### Table of formation energy, lattice parameter b and lattice parameter a: crystals of space group P2/m that contain carbon

This memo covers 13 crystals of space group P2/m that contain carbon. Their formation energy, lattice parameter b and lattice parameter a were calculated with UPET 0.3.1 using PET-MAD-S 1.6, and the results are tabulated below.

| crystal | formation energy (eV/atom) | b (Å) | a (Å) |
|---|---|---|---|
| Zr3Hf3CN5 | -1.85 | 3.2363 | 5.6276 |
| Hf3Mo3CN5 | -1.00 | 3.1088 | 5.4853 |
| Nb6CN5 | -1.09 | 3.1196 | 5.4342 |
| Ta6CN5 | -0.99 | 3.1101 | 5.4245 |
| HfTi2MoC4 | -0.81 | 3.1165 | 5.4060 |
| Hf3Ti3CN5 | -1.82 | 3.1288 | 5.4060 |
| Ti2NbMoC4 | -0.72 | 3.0909 | 5.3513 |
| Ti6CN5 | -1.86 | 3.0098 | 5.2249 |
| V6CN5 | -1.10 | 2.9011 | 5.0078 |
| Ta2Mo2CN | -0.55 | 3.0329 | 4.8481 |
| Ta2W2CN | -0.46 | 3.0353 | 4.8266 |
| Li3AgB4C4 | -0.26 | 2.7651 | 4.7804 |
| CaAl2C2 | 0.08 | 3.1514 | 4.2942 |

The formation energy ranges from -1.86 eV/atom for Ti6CN5 to 0.08 eV/atom for CaAl2C2. On the whole, crystals with a larger lattice parameter a have a lower formation energy. Compare Hf3Mo3CN5 with Ti6CN5: lattice parameter a 5.4853 Å against 5.2249 Å, formation energy -1.00 eV/atom against -1.86 eV/atom. Here the larger lattice parameter a comes with a higher formation energy, contrary to the tendency. HfTi2MoC4 and V6CN5 should be flagged as well. In spite of the larger lattice parameter a of HfTi2MoC4 (5.4060 Å, compared with 5.0078 Å for V6CN5), the formation energy of HfTi2MoC4 is higher, at -0.81 eV/atom against -1.10 eV/atom.